## Calculated electron affinity, ionisation energy and minimum direct gap of films that contain tellurium

The table lists the electron affinity, ionisation energy and minimum direct gap of 7 films that contain tellurium, calculated with RPBE in Quantum ESPRESSO 7.5. The geometries come from an earlier relaxation with another method, PBEsol.

| crystal | crystal structure | film | electron affinity (eV) | ionisation energy (eV) | minimum direct gap (eV) |
|---|---|---|---|---|---|
| ScCoTe(110) | half-Heusler | 8.4 Å | 3.241 | 3.40 | 0.2 |
| Ge3Pb2Te5(11-20) | – | 10 Å, Pb at the surface | 3.561 | 3.78 | 0.3 |
| CdHg2Te2Se(010) | – | 14 Å, Se at the surface | 4.643 | 5.09 | 0.4 |
| ZnHg2Te2S(010) | Imm2 | 8.8 Å | 4.152 | 4.74 | 0.6 |
| GeTe(11-20) | – | 10 Å, Ge at the surface | 4.064 | 4.60 | 0.6 |
| CdHg2Te3(010) | – | 14 Å, Te at the surface | 4.260 | 4.92 | 0.7 |
| CdTe(110) | zinc blende | 20.6 Å | 3.920 | 5.13 | 1.2 |

Where the ionisation energy is higher, the minimum direct gap tends to be larger as well. CdHg2Te2Se(010) and ZnHg2Te2S(010) go against it. Although the ionisation energy of CdHg2Te2Se(010) (5.09 eV) is higher than that of ZnHg2Te2S(010) (4.74 eV), its minimum direct gap (0.4 eV) is smaller than the 0.6 eV of ZnHg2Te2S(010). Those that contain cadmium, 3 in all, average 0.8 eV in minimum direct gap. The remaining crystals average 0.4 eV.